The electron affinity, minimum direct gap, surface energy and ionisation energy of films that contain tellurium from calculation

All values in the table were calculated with PBE in VASP and give the electron affinity, minimum direct gap, surface energy and ionisation energy of 9 films that contain tellurium.

```
crystal          crystal structure    film  electron affinity (eV)  minimum direct gap (eV)  surface energy (J/m²)  ionisation energy (eV)
Zn4CdTe5(100)                I-4m2   4.4 Å                     3.2                    2.092                   0.18                     5.3
PbTe(110)                rock salt   4.6 Å                     3.6                    1.260                   0.17                     4.8
Sn2TeSe(11-20)                R-3m   4.4 Å                     3.7                    1.195                   0.14                     4.8
ZnCdTeSe(11-20)                R3m   6.6 Å                     4.0                    1.510                   0.27                     5.5
Pb3Te2S(10-10)               P-3m1  15.6 Å                     4.0                    0.555                   0.29                     4.5
Cd5TeSe4(100)                I-4m2   6.7 Å                     4.2                    1.242                   0.27                     5.4
RuTe2(001)                    Pa-3   6.5 Å                     4.4                    0.348                   0.77                     4.8
ZnHgTeS(11-20)                 R3m   8.6 Å                     4.4                    1.037                   0.17                     5.5
Hg3TeSe2(010)                 Imm2   6.8 Å                     4.6                    0.503                   0.16                     5.1
```

Of all entries, RuTe2(001) has the highest surface energy and Sn2TeSe(11-20) the lowest surface energy, with 0.77 J/m² and 0.14 J/m². For these crystals, surface energy and minimum direct gap are not clearly related.